### Calculated minimum direct gaps of crystals that contain oxygen

The data cover 16 crystals that contain oxygen. Their minimum direct gaps were computed in VASP at the PBEsol+U level. Before these calculations, all structures were relaxed with PBEsol. Unlike the other columns, the mean atomic mass is fixed by the formula.

```
crystal       structure  minimum direct gap (eV)  mean atomic mass (u)
VBO4               Cmmm                     0.23                    21
TaVO5              I4mm                     0.29                    45
Ba2ScNbO6        P4/mmm                     0.59                    51
NaAuRe2O8           I-4                     1.19                    60
TiHgO3             Imma                     1.29                    59
CdCo2SnO6            R3                     1.69                    44
Sc3NO3             R-3m                     1.83                    28
Ba2HfTiO6        P4/mmm                     2.33                    60
BaTi2PbO6        P4/mmm                     2.45                    54
BaCaTi2O6        P4/mmm                     2.63                    37
TiSnPb2O6           R3m                     2.69                    68
Li2TiO3            Immm                     2.71                    18
HfTiO4            P-4m2                     2.79                    48
Li2La2Ti3O10     I4/mmm                     2.80                    35
ScTaO4             Pnc2                     3.57                    48
Y2AsPO8           I-42d                     4.44                    34
```

These data show no clear dependence of the mean atomic mass on the minimum direct gap. The calculations cover crystals that may never have been made. Some of them exist only on paper.